Computed maximum gap near the Fermi level and outward shift of the neighbours for point defects in crystals that contain germanium

Calculations with r2SCAN+rVV10, run in the unnamed code, supply the maximum gap near the Fermi level and outward shift of the neighbours of the 12 point defects in crystals that contain germanium in the table.

| crystal | crystal structure | defect | max. gap near the Fermi level (eV) | mean outward shift of neighbours (Å) |
|---|---|---|---|---|
| Si3GeO8 | P1 | O vacancy (site 2 of 8), cell of 23 atoms | 5.07 | -0.2 |
| Si3Ge5Sn2 | C2 | Sn vacancy, cell of 29 atoms | 0.44 | -0.4 |
| GeBi2Te4 | R3m | Te vacancy (next to 3 Bi and 3 Ge), cell of 27 atoms | 0.27 | -0.1 |
| Ge2Sn2Se3S | Pm | Ge vacancy (site 2 of 4), cell of 31 atoms | 0.97 | 0.1 |
| Cd2SiGeO6 | R3 | Cd-on-Ge antisite, cell of 40 atoms | 1.84 | 0.2 |
| Ge3SnSe2S2 | Pm | Ge-on-Se antisite (site 1 of 3), cell of 32 atoms | 0.65 | 0.0 |
| Ge4Sb2Te7 | R-3m | Ge vacancy (site 2 of 2), cell of 51 atoms | 0.39 | 0.0 |
| Mg14Ge5O24 | Pbam | Mg vacancy (site 6 of 6), cell of 85 atoms | 3.79 | 0.1 |
| GeSe | Pnma | Ge vacancy, cell of 31 atoms | 1.14 | -0.1 |
| Ge3I5Br | P3m1 | I vacancy (site 2 of 5), cell of 35 atoms | 0.66 | -0.3 |
| Ge2Sb4Te7Se | Cm | Se-on-Ge antisite (site 2 of 2), cell of 28 atoms | 0.21 | 0.3 |
| GeBi4Te7 | P-3m1 | Te vacancy (site 1 of 4), cell of 35 atoms | 0.52 | -0.2 |

The Se-on-Ge antisite in Ge2Sb4Te7Se has the smallest maximum gap near the Fermi level of the set and the O vacancy in Si3GeO8 the largest, with 0.21 eV and 5.07 eV. The outward shift of the neighbours and the maximum gap near the Fermi level show no clear relation in this table. Of the crystals in the table, 3 contain oxygen. Their mean maximum gap near the Fermi level is 3.57 eV, against 0.58 eV for the remainder.